Results for crystals of space group I2_12_12_1 that contain phosphorus: Poisson's ratio, lattice parameter c, lattice parameter b and shear modulus

Below are Poisson's ratio, lattice parameter c, lattice parameter b and shear modulus of 6 crystals of space group I2_12_12_1 that contain phosphorus, all computed with PET-MAD-S 1.6 using UPET.

| crystal | Poisson's ratio | c (Å) | b (Å) | shear modulus (GPa) |
|---|---|---|---|---|
| CdPbAsP | 0.323 | 12.177 | 6.1545 | 21.1 |
| CdSnAsP | 0.311 | 11.795 | 6.0781 | 24.8 |
| MgSnAsP | 0.309 | 11.688 | 6.0582 | 23.9 |
| ZnSnAsP | 0.258 | 11.561 | 5.7667 | 35.6 |
| ZnGeAsP | 0.245 | 11.002 | 5.5883 | 42.9 |
| BeGeAsP | 0.202 | 10.675 | 5.3073 | 56.3 |

Values of Poisson's ratio run from 0.202 (BeGeAsP) up to 0.323 (CdPbAsP). The Poisson's ratio and the lattice parameter c put the crystals in an identical order.